For 8 crystals of two elements I computed the density of states near the Fermi level, volume per atom and Fermi velocity using RPBE+D3 as implemented in GPAW. The values are collected below.

| crystal | structure | DOS within 0.2 eV of the Fermi level (states/eV per atom) | volume per atom (Å³) | mean Fermi velocity (×10⁵ m/s) |
|---|---|---|---|---|
| GaSe | zinc blende | 0.72 | 29.3 | 4.14 |
| InSe | zinc blende | 0.59 | 35.7 | 4.79 |
| GaP | rock salt | 0.55 | 17.2 | 7.84 |
| GaSe | rock salt | 0.43 | 21.0 | 9.35 |
| In2Au | antifluorite | 0.36 | 24.6 | 11.36 |
| Ga2Au | antifluorite | 0.32 | 19.4 | 11.24 |
| Al2Au | antifluorite | 0.30 | 18.1 | 10.95 |
| SiC | WC type | 0.28 | 9.1 | 10.80 |

InSe has the largest volume per atom in the table, 35.7 Å³, and SiC the smallest, 9.1 Å³. Where the density of states near the Fermi level is higher, the volume per atom tends to be larger too, with some exceptions. Compare GaP with In2Au: the first has the higher density of states near the Fermi level (0.55 states/eV per atom against 0.36 states/eV per atom) and still the smaller volume per atom (17.2 Å³ against 24.6 Å³). In the series Al2Au 18.1 Å³, Ga2Au 19.4 Å³, In2Au 24.6 Å³, where only one element changes down its group, the volume per atom increases every time. Averaged over the 3 crystals that contain selenium, the volume per atom is 28.7 Å³. For the rest it is 17.7 Å³.